Overview of the calculated volume per atom and density of crystals that contain phosphorus

For 15 crystals that contain phosphorus, the volume per atom and density were calculated with PBE using VASP 6.6.1, and the results are given in the table. The mean atomic mass listed in the table is obtained from the formula alone, not from the calculations.

```
crystal         structure  mean atomic mass (u)  volume per atom (Å³)  density (g/cm³)
YTl4P              P6/mmm                 156.2                  29.2              8.9
BP                   Pbcn                  20.9                  13.8              2.5
Be2P             I4_1/amd                  16.3                  11.2              2.4
B3P2               P4/mbm                  18.9                  11.4              2.7
SnP4                Im-3m                  48.5                  22.2              3.6
Si2P                 Pa-3                  29.0                  16.7              2.9
Al3P2                R-3m                  28.6                  17.3              2.7
Ge2P             P6_3/mmc                  58.7                  19.0              5.1
Al4B3P              P-62m                  21.4                  13.3              2.7
KRuP3    cubic perovskite                  46.6                  23.8              3.3
YCuBP              P4/mmm                  48.6                  18.3              4.4
Al3TlP4                Pm                  51.2                  22.5              3.8
SbP5                P-62m                  46.1                  19.1              4.0
Ga3AsP2                P1                  57.7                  21.8              4.4
PC3                 Pm-3n                  16.8                   8.3              3.4
```

The highest density in the table is found for YTl4P (8.9 g/cm³), and the lowest density for Be2P (2.4 g/cm³). Crystals with a higher mean atomic mass tend to have a higher density as well. Counter to the trend, Al3P2 shows a density of 2.7 g/cm³, which is lower than the 3.4 g/cm³ found for PC3, even though Al3P2 has the higher mean atomic mass (28.6 u against 16.8 u). Although the atoms of Al3P2 are heavier, it is less dense than PC3. This is explained by the room they take up, with a volume per atom of 17.3 Å³ against 8.3 Å³. It is generally found that volumes from PBE are slightly larger than measured ones, which makes the densities slightly too low.